# Results for crystals of space group Imm2: effective electron mass, minimum direct gap and density

Here we report calculated effective electron mass, minimum direct gap and density for 7 crystals of space group Imm2. All values come from r2SCAN calculations run in GPAW.

| crystal | electron mass (mₑ) | minimum direct gap (eV) | density (g/cm³) |
|---|---|---|---|
| BaSrZr2O6 | 0.657 | 4.10 | 5.810 |
| AlGaInN3 | 0.176 | 1.60 | 5.651 |
| Si3Ge2Sn | 0.163 | 0.31 | 4.154 |
| SrCaSn2O6 | 0.357 | 2.96 | 5.952 |
| CsRbSiI5Br | 0.326 | 0.54 | 4.312 |
| YScInN3 | 0.426 | 1.99 | 6.240 |
| Al2InAsP2 | 0.338 | 1.57 | 3.698 |

YScInN3 has the highest density in the table, at 6.240 g/cm³, and Al2InAsP2 has the lowest density, at 3.698 g/cm³. On the whole, the density rises with the minimum direct gap. One departure concerns BaSrZr2O6 and YScInN3. With 4.10 eV, BaSrZr2O6 has a larger minimum direct gap than YScInN3 with 1.99 eV, but its density is lower: 5.810 g/cm³ compared with 6.240 g/cm³.